This table holds band gaps for 9 crystals that contain strontium. The calculations used PBEsol as implemented in VASP. Geometries were taken from an earlier relaxation with PBE. The mean atomic mass was not computed. It is taken from each formula. PBEsol usually gives band gaps smaller than those measured.

```
crystal              mean atomic mass (u)  band gap (eV)
Sr2MgWO6 (Fm-3m)                       48            2.7
Sr4AlSbO8 (C2/m)                       45            2.4
SrCaTi2O6 (Pmm2)                       32            2.0
Ba2SrTi3O9 (P4/mmm)                    43            1.7
Sr4P2O (I4/mmm)                        61            1.2
SrCa2Cu3O6 (Cmmm)                      38            0.0
Sr4As3 (I-43d)                         82            0.0
SrFeC2N (P4/mmm)                       36            0.0
SrFeNO2 (P4/mmm)                       38            0.0
```

Sorted by mean atomic mass, the crystals show no clear pattern in band gap.